The following table brings together 13 point defects in crystals that contain tantalum, with outward shift of the neighbours, defect formation energy and maximum shift of a host atom for each, as calculated with PET-OMat-S+D3(BJ) in the program UPET.

```
crystal      crystal structure                                             defect  mean outward shift of neighbours (Å)  defect formation energy (eV)  max. shift of a host atom (Å)
Ta2O5                     C2/c                       Ta vacancy, cell of 27 atoms                                -0.246                        13.340                           1.71
ScTaS6                      Pm                       Sc vacancy, cell of 31 atoms                                -0.139                         6.492                           0.53
TaNbAl2N4O2                 P1          N vacancy (site 4 of 4), cell of 29 atoms                                -0.126                         3.721                           0.25
TaNbP2                    Imm2                       Ta vacancy, cell of 35 atoms                                -0.053                         4.202                           0.08
Li2TaNbO6                   R3  Nb-on-Li antisite (site 1 of 2), cell of 40 atoms                                -0.034                         2.674                           0.21
TaNb3P4                     C2          P vacancy (site 3 of 3), cell of 31 atoms                                -0.008                         4.627                           0.04
NaLiTa2O6                   R3                       Na vacancy, cell of 39 atoms                                 0.012                         4.104                           0.39
K2TaNbO6                 Fm-3m                        K vacancy, cell of 39 atoms                                 0.017                         3.975                           0.14
TaAs                    I4_1md                Ta-on-As antisite, cell of 36 atoms                                 0.067                         5.422                           0.22
LiTaO3                     R3c                       Li vacancy, cell of 39 atoms                                 0.096                         4.436                           0.26
LuTaO4                    P2/c                       Ta vacancy, cell of 23 atoms                                 0.168                        17.287                           0.27
Li16TaNbP8O                 R3         Li vacancy (site 3 of 8), cell of 26 atoms                                 0.184                         2.230                           0.37
MgHfTa2O8                   C2         Ta vacancy (site 1 of 2), cell of 23 atoms                                 0.320                        16.337                           0.40
```

Comparing the defect formation energy with the outward shift of the neighbours reveals no obvious pattern among these crystals. The largest outward shift of the neighbours in the table belongs to the Ta vacancy in MgHfTa2O8, at 0.320 Å, while the Ta vacancy in Ta2O5 sits at the other end with -0.246 Å.

The defect energies assume neutral defects and atoms that are exchanged with the pure elements.